Calculated mean nearest-neighbour distance, lattice parameter c and density of crystals of space group R-3m that contain selenium

This table brings together the mean nearest-neighbour distance, lattice parameter c and density of 8 crystals of space group R-3m that contain selenium. The numbers come from calculations with WC in GPAW.

\begin{tabular}{lrrr}
\hline
crystal & mean nearest-neighbour distance (Å) & c (Å) & density (g/cm³) \\
\hline
GaHgSe2 & 2.73 & 19.82 & 8.3 \\
TlBiSe2 & 3.01 & 22.10 & 8.3 \\
Ni2SeS & 2.35 & 16.34 & 6.9 \\
Cd2SeS & 2.74 & 19.13 & 6.7 \\
Zn2SeS & 2.55 & 17.95 & 5.9 \\
NaGaSe2 & 2.71 & 20.89 & 4.8 \\
MgSe2 & 2.50 & 14.71 & 4.1 \\
Mg2SeS & 2.64 & 18.44 & 3.5 \\
\hline
\end{tabular}

Crystals with a larger mean nearest-neighbour distance mostly have a larger lattice parameter c as well, though the trend is not strict. Compare Cd2SeS with NaGaSe2: the mean nearest-neighbour distance is larger for Cd2SeS (2.74 Å against 2.71 Å), while the lattice parameter c is smaller (19.13 Å against 20.89 Å).